Log entry, elemental crystals: volume per atom and density

Below are calculated volume per atom and density for 11 elemental crystals. The method throughout is PBE+D4, and the code is VASP.

| crystal | volume per atom (Å³) | density (g/cm³) |
|---|---|---|
| Pb (fcc) | 30.5 | 11.3 |
| Te (Cmmm) | 30.2 | 7.0 |
| Cl (Cmce) | 27.1 | 2.2 |
| Nb (bcc) | 17.9 | 8.6 |
| Al (hcp) | 16.0 | 2.8 |
| Pt (bcc) | 15.3 | 21.1 |
| Tc (fcc) | 14.2 | 11.4 |
| Co (hcp) | 10.5 | 9.3 |
| Ni (bcc) | 9.3 | 10.4 |
| C (C2/m) | 8.7 | 2.3 |
| C (bcc) | 6.7 | 3.0 |

Plotting the volume per atom against the density for this set gives no clear pattern. Keep in mind that density equals mean atomic mass over volume per atom. In u and Å³ this needs a factor of 1.6605 to come out in g/cm³. The highest density belongs to Pt, with 21.1 g/cm³, and the lowest density to Cl, with 2.2 g/cm³.